Mean nearest-neighbour distance and maximum atomic spin moment of crystals that contain palladium

Below are mean nearest-neighbour distance and maximum atomic spin moment of 7 crystals that contain palladium. None of the values is measured. They were computed in VASP with PBE.

```
crystal       structure  mean nearest-neighbour distance (Å)  max. spin moment of an atom (μB)
FePdAs            P-62m                               2.5123                               2.6
Fe2PdPt5           Fmmm                               2.7148                               3.1
Co2CuPd            P4mm                               2.5073                               1.8
SmZn2Pd2         I4/mmm                               2.6753                               5.5
FePd            WC type                               2.6752                               2.9
Fe2Ni2PdIr3        Pmm2                               2.6067                               3.0
Co3Pd        Cu3Au type                               2.5775                               1.8
```

Sorting by maximum atomic spin moment roughly sorts by mean nearest-neighbour distance too. The crystals with a larger maximum atomic spin moment mostly show a larger mean nearest-neighbour distance. FePdAs and Co3Pd form an exception. FePdAs has a larger maximum atomic spin moment (2.6 μB against 1.8 μB). Its mean nearest-neighbour distance is smaller all the same (2.5123 Å against 2.5775 Å).